Table of maximum gap near the Fermi level and substitution energy for magnesium-doped crystals

GPAW 26.7.0 was used with r2SCAN to calculate the maximum gap near the Fermi level and substitution energy of 7 magnesium-doped crystals. The table gives the results.

| crystal | crystal structure | defect | max. gap near the Fermi level (eV) | substitution energy (eV) |
|---|---|---|---|---|
| NaYS2 | R-3m | Mg-doped, cell of 28 atoms | 2.597 | 1.28 |
| ZnCd3O4 | P-43m | Mg-doped, cell of 32 atoms | 0.311 | -2.47 |
| Cu2O | Pn-3m | Mg-doped, cell of 24 atoms | 0.731 | -1.30 |
| Zn2Co3O8 | P6_3mc | Mg-doped, cell of 26 atoms | 0.464 | -2.39 |
| NaHO | P2_1/m | Mg-doped, cell of 24 atoms | 2.463 | -0.35 |
| AlInAs2 | P3m1 | Mg-doped, cell of 36 atoms | 1.084 | 0.40 |
| Bi3SbTe6 | – | Mg-doped, sheet, cell of 20 atoms | 1.166 | -0.70 |

In most pairs of crystals, the one with the higher substitution energy also has the larger maximum gap near the Fermi level. Mg-doped AlInAs2 is an exception. Its substitution energy is higher than that of Mg-doped NaHO, 0.40 eV against -0.35 eV. Yet its maximum gap near the Fermi level is smaller, 1.084 eV against 2.463 eV. 4 crystals in the table contain oxygen. Their mean substitution energy is -1.63 eV. The others average 0.33 eV. Each defect is neutral. Its energy assumes that atoms go to or come from the pure elements.